Calculated longitudinal speed of sound, elastic constant C33 and transverse speed of sound of crystals that contain aluminium

The longitudinal speed of sound, elastic constant C33 and transverse speed of sound of 16 crystals that contain aluminium appear in the table that follows. They come from calculations with r2SCAN, carried out in GPAW. The mean atomic mass is simply worked out from the formula, and so stands apart from the calculated values.

```
crystal	structure	mean atomic mass (u)	longitudinal speed of sound (km/s)	C33 (GPa)	transverse speed of sound (km/s)
Mg2AlCuTe4	I-42m	81	3.962	64.1	2.025
InAlSb2	P3m1	96	4.134	105.0	2.322
Al4Bi2SbAs	P-42m	90	4.307	83.7	2.469
Mg2AlAgSe4	I-42m	62	4.361	64.0	2.087
AlCdAsSe	R3m	73	4.593	125.2	2.431
AlSb	wurtzite	74	4.844	119.6	2.763
AlGa2SbAs2	P3m1	73	5.001	138.5	2.913
GaAlAs2	R3m	62	5.527	153.3	3.203
ZnAlPSe	R3m	51	5.821	152.5	3.242
ZrAl	P4/mmm	59	6.104	155.3	3.445
Al4SbAsP2	P-42m	46	6.405	116.3	3.659
AlNi	R-3m	43	6.647	366.9	3.505
Al3GaH12	R-3m	10	7.474	91.4	4.792
TiAl	P4/mmm	37	7.648	185.3	4.484
AlP	NiAs type	29	7.877	224.0	4.265
Al4SeC2S	I-4	30	8.134	170.5	4.727
```

Crystals with a higher longitudinal speed of sound tend, on the whole, to have a higher elastic constant C33 as well. Compare Al3GaH12 with AlGa2SbAs2. The longitudinal speed of sound of Al3GaH12 is higher (7.474 km/s against 5.001 km/s), while its elastic constant C33 is lower (91.4 GPa against 138.5 GPa). The elastic constant C33 is highest for AlNi (366.9 GPa) and lowest for Mg2AlAgSe4 (64.0 GPa).